For 15 crystals of space group P4/mmm, the following table gives the net spin moment per atom and volume per atom as calculated with PBEsol in the unnamed code.

| crystal | net moment per atom (μB) | volume per atom (Å³) |
|---|---|---|
| LiMg6MnO8 | 0.25 | 9.244 |
| Mg14MnCuO16 | 0.12 | 9.420 |
| ZnFeO2 | 1.01 | 9.748 |
| CoNi6Pd | 0.74 | 10.971 |
| Mn4Fe5Pt | 1.45 | 11.172 |
| FeCu3 | 0.00 | 11.466 |
| Ti2MnPbO6 | 0.50 | 11.505 |
| FeNiPt2 | 1.18 | 13.203 |
| Ti4NiCu5 | 0.26 | 13.352 |
| Sr3Zr2RuO9 | 0.12 | 13.392 |
| ZnCoPb2O4 | 0.25 | 14.717 |
| Ag2PtIr | 0.08 | 15.506 |
| MnCuTe2 | 1.01 | 20.727 |
| Gd4BiSbS4 | 2.77 | 26.389 |
| EuBi3 | 0.00 | 29.809 |

For these crystals, the volume per atom and the net spin moment per atom appear to vary independently of each other.